Computed band gap, mean nearest-neighbour distance and density of crystals that contain tin

Below are 12 crystals that contain tin. For each, the band gap, mean nearest-neighbour distance and density were calculated with LAK, using VASP.

| crystal | structure | band gap (eV) | mean nearest-neighbour distance (Å) | density (g/cm³) |
|---|---|---|---|---|
| K2SnBr6 | P4/mnc | 2.17 | 2.81 | 3.808 |
| MgSnO2 | P2_1/m | 2.46 | 2.03 | 4.314 |
| Si2Ge3Sn | Imm2 | 0.73 | 2.47 | 4.417 |
| Sc2SnPbO6 | Pmm2 | 1.44 | 2.08 | 5.127 |
| SiSn | CsCl type | 0.00 | 3.02 | 5.756 |
| GeSn2C | P-4m2 | 0.00 | 2.43 | 5.858 |
| Ge3Sn3Pb4 | Imm2 | 0.00 | 2.83 | 6.340 |
| Ba2NbSnO6 | P4/mmm | 0.00 | 2.24 | 6.599 |
| GeSn3O8 | P2 | 2.21 | 1.97 | 6.801 |
| SnO2 | fluorite | 1.01 | 2.21 | 7.533 |
| HfSnPb2O6 | P4mm | 3.08 | 2.15 | 9.453 |
| Rh7Sn | Fm-3m | 0.00 | 2.78 | 11.463 |

Among these crystals, the density of Rh7Sn is highest, namely 11.463 g/cm³. That of K2SnBr6 is lowest, namely 3.808 g/cm³. For these crystals, the band gap and the density appear to be unrelated.